For 9 crystals that contain calcium, the band gaps are given in the following table. The values were obtained from calculations with HSE06 in VASP. The structures were not relaxed in these calculations. They had already been relaxed with PBE. The mean atomic mass in the table is not a result of the calculations. It follows directly from the formula.

```
crystal     structure  band gap (eV)  mean atomic mass (u)
CaMgAsI          Pmm2            1.8                    67
CaTe        rock salt            2.4                    84
Ca2NF           P-3m1            2.6                    28
Ca2NCl          P-3m1            3.3                    32
SrCaZrTiO6      F-43m            4.0                    36
CaMg3O4         Pm-3m            5.1                    22
CsCaBrCl2      P4/mmm            6.2                    65
CaF2             Pnma            9.6                    26
CaLiAlF6        P-31c            9.9                    21
```

The band gap ranges from 1.8 eV for CaMgAsI to 9.9 eV for CaLiAlF6. It can be seen that band gap and mean atomic mass mostly run in opposite directions: the crystals with a larger band gap usually have a lower mean atomic mass. An exception to this tendency is formed by CsCaBrCl2 and Ca2NF. The band gap of CsCaBrCl2 is larger (6.2 eV against 2.6 eV), yet its mean atomic mass (65 u) is higher than that of Ca2NF (28 u).